**Table of band gap, formation energy and lattice parameter a for crystals of space group P3m1 that contain sulfur**

For 9 crystals of space group P3m1 that contain sulfur, the band gap, formation energy and lattice parameter a were calculated with PBE using GPAW, and the results are collected below. The mean atomic mass is taken from the formulas. It is not an output of the calculations.

| crystal | band gap (eV) | mean atomic mass (u) | formation energy (eV/atom) | a (Å) |
|---|---|---|---|---|
| Ge3TeSeS | 0.4 | 76.1 | −0.17 | 4.0056 |
| Zn6SeS5 | 1.5 | 52.6 | −0.80 | 3.8803 |
| MnCd2NiS4 | 0.0 | 58.3 | −0.44 | 3.9815 |
| Cd3SeS2 | 0.6 | 80.1 | −0.64 | 4.2440 |
| ZnSn2SeS2 | 1.2 | 74.3 | −0.43 | 3.8753 |
| CoPd3Te2SeS | 0.0 | 93.1 | −0.20 | 3.9183 |
| CdPb2SeS2 | 0.7 | 111.7 | −0.52 | 4.1761 |
| CdHgSeS | 0.0 | 106.0 | −0.41 | 4.3135 |
| Zn3HgSe2S2 | 0.7 | 77.3 | −0.59 | 4.0406 |

Values of lattice parameter a range from 3.8753 Å for ZnSn2SeS2 to 4.3135 Å for CdHgSeS. The lattice parameter a is usually larger where the mean atomic mass is higher. CoPd3Te2SeS runs against this trend: its mean atomic mass is higher than that of Ge3TeSeS (93.1 u against 76.1 u), yet its lattice parameter a is smaller (3.9183 Å against 4.0056 Å). For the 4 crystals that contain cadmium, the mean lattice parameter a comes to 4.1788 Å. The other crystals average 3.9440 Å.

Measured band gaps are usually larger than those obtained with PBE. Such calculations leave open whether all of these crystals can be made. Several are so far only on paper.